Computed net spin moments per atom, crystals of three elements

For 7 crystals of three elements, the table shows net spin moments per atom. These are results of HSE06 calculations run in the unnamed code. The column of mean atomic mass needs no calculation, only the formula.

```
crystal            mean atomic mass (u)  net moment per atom (μB)
Ga2Ni9Ge (P-3m1)                  61.69                     0.335
ZrNiO3 (R-3)                      39.58                     0.400
CoSnO3 (R-3)                      45.13                     0.600
NiRuGe (P4/nmm)                   77.46                     0.615
GaFe2Pt (F-43m)                   94.12                     1.478
VPbO2 (R-3m)                      72.53                     0.490
Fe2PdPt5 (I4/mmm)                149.19                     1.306
```

At the top of the range in net spin moment per atom stands GaFe2Pt, with 1.478 μB. At the bottom stands Ga2Ni9Ge, with 0.335 μB. As a rule, though with exceptions, a crystal with a higher mean atomic mass here also has a larger net spin moment per atom. Not every pair follows the tendency. Ga2Ni9Ge has a higher mean atomic mass than ZrNiO3 (61.69 u and 39.58 u), but its net spin moment per atom is smaller (0.335 μB and 0.400 μB). Among the crystals, the 3 that contain nickel average 0.450 μB in net spin moment per atom. The others average 0.969 μB.